**Crystals that contain cadmium: computed band gaps**

We calculated band gaps for 15 crystals that contain cadmium with PBE+D3(BJ) in VASP, and the results are collected in the table below. Before these calculations, the structures were relaxed with a different method, PBEsol. The mean atomic mass in the table is not a calculated result. It follows directly from the formula.

```
crystal     structure  mean atomic mass (u)  band gap (eV)
Mg5CdO6            Cm                  27.5          2.189
MgZn4CdO6          Cm                  41.2          0.821
MgZnCdO3         P3m1                  41.7          1.129
CdCu5O6            Cm                  43.8          0.000
MgCdS2           P3m1                  50.2          2.044
ZnCd2CuO4        P3m1                  52.2          0.000
CdGeN2           P3m1                  53.3          0.000
Cd2SnO4          Pbam                  58.2          0.569
Na6CdBr8        Fm-3m                  59.3          3.448
ZnCd2HgO4        P3m1                  69.3          0.000
MgCdSe2          P3m1                  73.7          1.423
Cd5TeSeS3         R3m                  86.5          0.000
Cs2MgCdBr6      P-6m2                  88.2          3.299
Cd2PI             R3m                  95.7          0.151
CsCdBr3      P6_3/mmc                  97.0          2.982
```

Taking the 3 crystals that contain bromine as one group, their mean band gap is 3.243 eV, while the rest of the table averages 0.694 eV. Knowing the band gap of a crystal here tells you little about its mean atomic mass.

Whether all of these crystals can be made is not something these calculations reveal, and some of them have only been described on paper.